### Calculated mean nearest-neighbour distance and density for crystals that contain phosphorus

The table lists the mean nearest-neighbour distance and density of 8 crystals that contain phosphorus, calculated with PBEsol in Quantum ESPRESSO. The mean atomic mass is not a calculated result. It follows from the chemical formula.

| crystal | structure | mean nearest-neighbour distance (Å) | density (g/cm³) | mean atomic mass (u) |
|---|---|---|---|---|
| Al2BP3 | C222_1 | 2.12 | 2.564 | 26.3 |
| YGaP2 | P-4m2 | 2.48 | 3.659 | 55.1 |
| InB2P3 | I-4m2 | 2.09 | 4.152 | 38.2 |
| AlGa4As4P | I-4m2 | 2.43 | 4.769 | 63.7 |
| In5As3P2 | Imm2 | 2.57 | 5.290 | 86.1 |
| AlInBiP | R3m | 2.51 | 5.572 | 95.4 |
| Nb6P5C | P2/m | 2.37 | 6.630 | 60.4 |
| PtP2 | C2/c | 2.25 | 8.635 | 85.7 |

The highest density belongs to PtP2 with 8.635 g/cm³, the lowest density to Al2BP3 with 2.564 g/cm³. Crystals with higher densities mostly have higher mean atomic masses as well.

The trend does not always hold. Nb6P5C has a higher density than In5As3P2 (6.630 g/cm³ against 5.290 g/cm³), yet its mean atomic mass is lower: 60.4 u compared with 86.1 u. Density is mean atomic mass over volume per atom. For In5As3P2, the volume per atom is 27.020 Å³, against 15.117 Å³ for Nb6P5C. This is why In5As3P2 is the less dense of the two, even though its atoms are heavier.